**Table of volume per atom and density for crystals that contain boron**

These are calculated values, not measured ones: volume per atom and density for 12 crystals that contain boron, computed with PBE+D3(BJ) using Quantum ESPRESSO.

```
crystal,volume per atom (Å³),density (g/cm³)
AlBP2 (P-3m1),15.002,2.76
B2PN (Cm),9.559,2.89
AlBSb2 (P-3m1),21.855,5.34
AlBAs2 (P-3m1),17.386,4.48
AlB7P8 (P-6m2),16.134,2.25
InBSbN (P-6m2),19.077,5.69
AlBN2 (P-3m1),12.282,2.22
Al3B3Sb2PN3 (P-62m),15.330,3.88
AlB3As4 (Imm2),19.102,3.90
B3SbN4 (Imm2),13.126,3.32
AlB2Sb3 (P-3m1),20.451,5.60
AlGa2B3As3N3 (P-62m),15.622,4.12
```

The density ranges from 2.22 g/cm³ for AlBN2 up to 5.69 g/cm³ for InBSbN. There is a tendency for the density to be higher where the volume per atom is larger. AlB7P8 has a larger volume per atom than B3SbN4 (16.134 Å³ vs. 13.126 Å³), yet the density of AlB7P8 is lower: 2.25 g/cm³ vs. 3.32 g/cm³. For reference: density equals mean atomic mass over volume per atom. Taking the mass in u and the volume in Å³, the factor 1.6605 converts the ratio to g/cm³. InBSbN and AlB3As4 have nearly the same volume per atom (19.077 Å³ and 19.102 Å³), but clearly different densities: 5.69 g/cm³ and 3.90 g/cm³. For AlBN2 2.22 g/cm³, AlBP2 2.76 g/cm³, AlBAs2 4.48 g/cm³, AlBSb2 5.34 g/cm³, where only one element moves down the group, the density goes up each time.